Crystals that contain tellurium: Poisson's ratio, minimum direct gap and mean nearest-neighbour distance

RPBE calculations in SIESTA supply the Poisson's ratio, minimum direct gap and mean nearest-neighbour distance for the 9 crystals that contain tellurium of this table.

| crystal | structure | Poisson's ratio | minimum direct gap (eV) | mean nearest-neighbour distance (Å) |
|---|---|---|---|---|
| Mg2TeS | R3m | 0.319 | 1.57 | 2.601 |
| Cd2TeS | R3m | 0.330 | 0.16 | 2.683 |
| ZnTe | wurtzite | 0.286 | 1.39 | 2.707 |
| ZnTe | zinc blende | 0.280 | 1.28 | 2.707 |
| MgHgTeSe | R3m | 0.350 | 0.18 | 2.723 |
| MgTe | wurtzite | 0.336 | 2.50 | 2.855 |
| MgTe | zinc blende | 0.320 | 2.50 | 2.856 |
| CdTe | zinc blende | 0.329 | 0.62 | 2.925 |
| CdPb2Te3 | P-3m1 | 0.291 | 0.96 | 3.226 |

Across these crystals, the Poisson's ratio gives no clear guide to the minimum direct gap. Crystals that contain magnesium, 4 in number, average 0.331 in Poisson's ratio. The remaining ones average 0.303. Of the crystals listed, MgHgTeSe has the highest Poisson's ratio, at 0.350, and ZnTe (zinc blende) the lowest, at 0.280.